The table lists the maximum zone-centre phonon frequency without LO shift, formation energy, volume per atom and minimum optical phonon frequency of 12 crystals of three elements, calculated with PET-OMAD-S+D3(BJ) in UPET 0.3.1.

| crystal | structure | max. phonon at Γ, no LO shift (cm⁻¹) | formation energy (eV/atom) | volume per atom (Å³) | min. optical phonon at Γ (cm⁻¹) |
|---|---|---|---|---|---|
| Si2SnC3 | P3m1 | 864.6 | 0.18 | 11.9 | 128.9 |
| BaNa2S2 | P-3m1 | 228.1 | −1.61 | 25.3 | 111.1 |
| Sb2Te2Se | R-3m | 175.8 | −0.18 | 28.0 | 53.3 |
| InB7N8 | Cm | 1457.7 | −0.94 | 11.3 | 53.5 |
| MoTeSe | P6_3mc | 328.3 | −0.46 | 20.6 | 38.1 |
| GaInN2 | P3m1 | 658.2 | −0.30 | 13.2 | 99.9 |
| MoSeS | P-6m2 | 451.9 | −0.88 | 17.4 | 37.2 |
| KAuCl4 | I4/mcm | 348.1 | −0.99 | 26.5 | 18.8 |
| WMo2Si6 | C222 | 429.8 | −0.64 | 12.8 | 166.1 |
| B2PN | P-6m2 | 1356.3 | 0.17 | 13.1 | −243.3 |
| W2SeS3 | Pmm2 | 429.4 | −0.91 | 17.1 | 31.0 |
| ZrSi5N8 | Pm | 1096.5 | −1.24 | 11.3 | −32.4 |

No crystal in the table exceeds the minimum optical phonon frequency of WMo2Si6, which is 166.1 cm⁻¹. None falls below that of B2PN, which is −243.3 cm⁻¹. The maximum zone-centre phonon frequency without LO shift and the minimum optical phonon frequency show no evident connection here. The 4 crystals that contain nitrogen have a mean minimum optical phonon frequency of −30.6 cm⁻¹, against 73.1 cm⁻¹ for the others. Imaginary phonon frequencies are listed here as negative values. A structure with one or more of them is not stable in this form.